The elastic constant C33 and elastic constant C11 given here for 16 crystals of space group I-4m2 came from PET-OMAD-S calculations run in UPET 0.3.1.

```
crystal      C33 (GPa)  C11 (GPa)
Ga5BiSb4          67.5         83
BaMgGa3           69.8         67
Ge4SnPb           70.1         82
Mg2Zn2CdSe5       70.2         84
Ga2InSb2As        71.0         85
Ga2InSbAs2        80.1         98
In3AsP2           85.2        108
WGeO4            100.1        359
Al3AsP2          112.5        140
In3AsN2          117.9        131
Be5SeS4          145.0        180
Nb2Ge2SnC        156.4         96
Ga3AsN2          173.9        169
Al3AsN2          177.5        179
NbGeO4           200.9        256
TiSi2C3          317.2        388
```

The elastic constant C11 was highest for TiSi2C3 and lowest for BaMgGa3, with values of 388 GPa and 67 GPa. In most pairs of crystals, the one with the higher elastic constant C33 also had the higher elastic constant C11.

Not every pair followed it. Nb2Ge2SnC had a higher elastic constant C33 than WGeO4 (156.4 GPa against 100.1 GPa), but an elastic constant C11 of 96 GPa, which was lower than the 359 GPa of WGeO4. For the series Al3AsN2 179 GPa, Ga3AsN2 169 GPa, In3AsN2 131 GPa, where one element was replaced by the next heavier one in its group each time, the elastic constant C11 fell throughout.